# Results for films that contain selenium: electron affinity, band gap and ionisation energy

Calculations with PBE in CP2K yield the electron affinity, band gap and ionisation energy of the 9 films that contain selenium in the table. All structures used here had previously been relaxed with PBEsol.

| crystal | crystal structure | film | electron affinity (eV) | band gap (eV) | ionisation energy (eV) |
|---|---|---|---|---|---|
| BaTiAg2Se4(010) | I222 | 11.2 Å | 4.806 | 0.70 | 5.5 |
| Hg2SeS(010) | Cm | 8.5 Å | 4.548 | 0.94 | 5.5 |
| HgSe(10-10) | P3_121 | 6.1 Å | 4.441 | 0.81 | 5.2 |
| Cd5HgTe3Se3(010) | Cm | 20.0 Å | 4.589 | 0.62 | 5.2 |
| GeSe2(110) | I-42d | 8.1 Å | 4.404 | 1.44 | 5.8 |
| Pb5Se2S3(11-20) | R-3m | 4.2 Å | 3.152 | 1.66 | 4.8 |
| ZrHfSe4(100) | I-4m2 | 5.3 Å | 5.093 | 0.79 | 5.9 |
| La2SeO2(11-20) | P-3m1 | 8.1 Å | 1.846 | 2.15 | 4.0 |
| Zn5Te3Se2(11-20) | R3m | 6.3 Å | 3.625 | 1.68 | 5.3 |

The band gap and the electron affinity tend to move in opposite directions across the table. The tendency does not hold for ZrHfSe4(100) and Cd5HgTe3Se3(010): the band gap of ZrHfSe4(100) is larger (0.79 eV against 0.62 eV), but its electron affinity, 5.093 eV, is larger than that of Cd5HgTe3Se3(010), 4.589 eV. Averaged over the 3 crystals that contain mercury, the band gap is 0.79 eV, against 1.40 eV for the rest. Of the crystals listed, La2SeO2(11-20) has the largest band gap, at 2.15 eV, and Cd5HgTe3Se3(010) the smallest band gap, at 0.62 eV.